For 6 crystals that contain tellurium, the table gives the mean nearest-neighbour distance and maximum atomic spin moment as calculated with PBE in Quantum ESPRESSO 7.5. The mean atomic mass is not a result of the calculations but follows directly from the formula.

```
crystal   structure  mean nearest-neighbour distance (Å)  max. spin moment of an atom (μB)  mean atomic mass (u)
TiCrTe2       P-3m1                                 2.82                              3.59                  88.8
MnCuTe2       P-3m1                                 2.81                              3.92                  93.4
Cr5NiTe6      P-3m1                                 2.81                              3.59                  90.4
Cr2Te3          R-3                                 2.74                              3.15                  97.4
Cr5Te8        P-3m1                                 2.74                              3.07                  98.5
Fe6TeSe5        R32                                 2.48                              2.80                  71.5
```

Of the crystals in the table, TiCrTe2 has the largest mean nearest-neighbour distance, 2.82 Å, and Fe6TeSe5 the smallest mean nearest-neighbour distance, 2.48 Å. In most cases, where the mean nearest-neighbour distance is larger, the maximum atomic spin moment is larger too. TiCrTe2 and MnCuTe2 go against this tendency: TiCrTe2 has the larger mean nearest-neighbour distance of the two (2.82 Å against 2.81 Å), yet its maximum atomic spin moment, 3.59 μB, is smaller than that of MnCuTe2, 3.92 μB.